The table below lists the Young's modulus and Debye temperature of 8 crystals that contain tin, all calculated with r2SCAN+rVV10 in the unnamed plane-wave code.

| crystal | structure | Young's modulus (GPa) | elastic Debye temperature (K) |
|---|---|---|---|
| Ca2SnO4 | Pbam | 185 | 548 |
| HfGeSn2O8 | Pm | 129 | 380 |
| Ge3Sn | P-4m2 | 104 | 312 |
| SnTe | rock salt | 78 | 231 |
| SnPbTe2 | P4/mmm | 72 | 206 |
| CdSn2Se2S | P3m1 | 66 | 233 |
| GeSn2Se2S | P3m1 | 56 | 228 |
| Sn3TeSeS | P3m1 | 46 | 190 |

As a rule, the Debye temperature and the Young's modulus rise together here, although the rule need not hold for every pair. Check CdSn2Se2S and SnTe for yourself. CdSn2Se2S has the higher Debye temperature (233 K, against 231 K for SnTe), yet its Young's modulus (66 GPa) is lower than that of SnTe (78 GPa).